Below are the elastic constant C44 and formation energy of 12 crystals of four elements, as calculated using SevenNet-l3i5 in SevenNet. Mean atomic mass is included for reference. It is set by the formula and is not a calculated quantity.

| crystal | structure | C44 (GPa) | formation energy (eV/atom) | mean atomic mass (u) |
|---|---|---|---|---|
| Ba2SrHf3O9 | P-3m1 | 106 | -3.3754 | 69.4 |
| YScIn2N4 | I4/mmm | 87 | -0.7350 | 52.4 |
| ZrTi2Pb3O9 | P-3m1 | 64 | -2.3243 | 63.5 |
| Sr2ZrPbO6 | P4/mmm | 59 | -2.4038 | 57.0 |
| Nb4BPTe2 | P-3m1 | 45 | -0.5539 | 83.6 |
| CaZrCu2Sn2 | R3m | 34 | -0.4101 | 82.6 |
| AlGa4AsP4 | R3m | 33 | -0.4486 | 50.5 |
| Hf2NbMoN4 | I-4m2 | 32 | -1.2089 | 75.2 |
| GaBSbAs | R3m | 25 | 0.0987 | 69.3 |
| BaCoNiAs2 | I-4m2 | 21 | -0.6464 | 81.0 |
| Al2InSb2As | P3m1 | 16 | -0.2182 | 81.2 |
| Cd2AuPtGe2 | R-3m | 7 | -0.2299 | 127.0 |

Of the crystals listed, Ba2SrHf3O9 has the highest elastic constant C44 (106 GPa) and Cd2AuPtGe2 the lowest (7 GPa). Crystals whose formation energy is higher mostly show a lower elastic constant C44. This does not hold for every pair. Nb4BPTe2 has the higher formation energy (-0.5539 eV/atom against -1.2089 eV/atom for Hf2NbMoN4), yet its elastic constant C44 is higher: 45 GPa against 32 GPa. Averaged over the 3 crystals that contain oxygen, the elastic constant C44 is 76 GPa. For the others the mean is 33 GPa. The calculations do not indicate which of these crystals can be made. Some have so far been described only on paper.